# Shear modulus, volume per atom and elastic constant C44 for crystals that contain arsenic

For this exercise, 10 crystals that contain arsenic were calculated with SevenNet-l3i5 in SevenNet 0.13.0, and the table gives their shear modulus, volume per atom and elastic constant C44.

| crystal | shear modulus (GPa) | volume per atom (Å³) | C44 (GPa) |
|---|---|---|---|
| Mg4AsBr5 (P-62m) | 9 | 29.62 | 17.2 |
| Al3In2As3P2 (R3m) | 32 | 24.71 | 27.3 |
| TiAlAs2 (P-4m2) | 13 | 24.32 | 15.4 |
| Al3As2P (I-4m2) | 35 | 22.47 | 45.9 |
| TaNb3Ge4Sb2As2 (I4mm) | 63 | 18.43 | 70.6 |
| NiAs3 (Im-3) | 34 | 18.39 | 26.5 |
| TaAs (I4_1md) | 72 | 17.67 | 72.5 |
| Mn2AgPdAs2 (P-4m2) | 12 | 16.64 | 4.7 |
| KLi2AsO4 (I-42m) | 29 | 13.13 | 29.6 |
| Cu5As (R32) | 24 | 12.65 | 24.7 |

In this set, no crystal has an elastic constant C44 above that of TaAs (72.5 GPa), and none has one below that of Mn2AgPdAs2 (4.7 GPa). Crystals with a higher shear modulus mostly have a higher elastic constant C44 as well. Check NiAs3 and KLi2AsO4 for yourself. NiAs3 has the higher shear modulus (34 GPa, against 29 GPa for KLi2AsO4), yet its elastic constant C44 (26.5 GPa) is lower than that of KLi2AsO4 (29.6 GPa).